Crystals that contain germanium, with calculated mean nearest-neighbour distance, bulk modulus, formation energy and shear modulus

The following 7 crystals that contain germanium were calculated with PET-OMAD-S in UPET, and the table reports their mean nearest-neighbour distance, bulk modulus, formation energy and shear modulus.

| crystal | structure | mean nearest-neighbour distance (Å) | bulk modulus (GPa) | formation energy (eV/atom) | shear modulus (GPa) |
|---|---|---|---|---|---|
| MoSiGe | Pmc2_1 | 2.5206 | 179.4 | -0.3923 | 120.90 |
| SiGe6Sn5 | P31m | 2.5389 | 52.3 | 0.0403 | 26.19 |
| Ta3SiGe5 | C2 | 2.6231 | 163.5 | -0.3577 | 110.69 |
| SiGe4Sn8Pb3 | P3m1 | 2.6478 | 42.8 | 0.1358 | 17.97 |
| WGe2 | I4/mmm | 2.6750 | 187.1 | -0.0316 | 138.93 |
| TaWGe4 | Cmmm | 2.7168 | 167.7 | -0.1321 | 119.26 |
| Mg8Si3Ge | Pm-3m | 2.7400 | 51.4 | -0.1934 | 39.97 |

The highest shear modulus in the table belongs to WGe2 (138.93 GPa), and the lowest to SiGe4Sn8Pb3 (17.97 GPa). A higher bulk modulus usually goes with a higher shear modulus in this table. One departure concerns SiGe6Sn5 and Mg8Si3Ge. The bulk modulus is 52.3 GPa for SiGe6Sn5 and 51.4 GPa for Mg8Si3Ge, while the shear modulus is 26.19 GPa and 39.97 GPa respectively, so the shear modulus of SiGe6Sn5 is lower despite the higher bulk modulus.